### Calculated change in volume per atom and distance to the site's neighbours of point defects in crystals that contain arsenic

The change in volume per atom and distance to the site's neighbours given here for 8 point defects in crystals that contain arsenic are calculated values, obtained with PET-MAD-S 1.6+D3(BJ) in UPET 0.3.1.

| crystal | crystal structure | defect | change in volume (%) | mean distance to neighbours (Å) |
|---|---|---|---|---|
| Al4Ga3As5P2 | Cm | 25% Sn | 3.809 | 2.590 |
| B6AsP5 | Cm | 6.67% Si | 0.444 | 2.015 |
| Al5As2P3 | I-4m2 | Si-doped, cell of 50 atoms | −0.362 | 2.368 |
| AlIn5As6 | Cm | 16.7% Sn | 4.301 | 2.732 |
| Al3In2As5 | R3m | 11.1% Ge | 0.508 | 2.489 |
| Al2GaAs2P | P3m1 | Si-doped, cell of 24 atoms | 0.348 | 2.383 |
| Al2Ga2Sb3As | Pm | 12.5% Pb | 1.972 | 2.834 |
| Ga7InAs8 | Cm | C-doped, cell of 32 atoms | −3.787 | 2.074 |

- The change in volume per atom ranges from −3.787 % for C-doped Ga7InAs8 to 4.301 % for AlIn5As6 with 16.7% Sn.
- A larger change in volume per atom is in general accompanied by a larger distance to the site's neighbours.
- An exception is formed by B6AsP5 with 6.67% Si and Si-doped Al5As2P3: B6AsP5 with 6.67% Si has the larger change in volume per atom (0.444 % against −0.362 %), yet its distance to the site's neighbours is smaller (2.015 Å against 2.368 Å).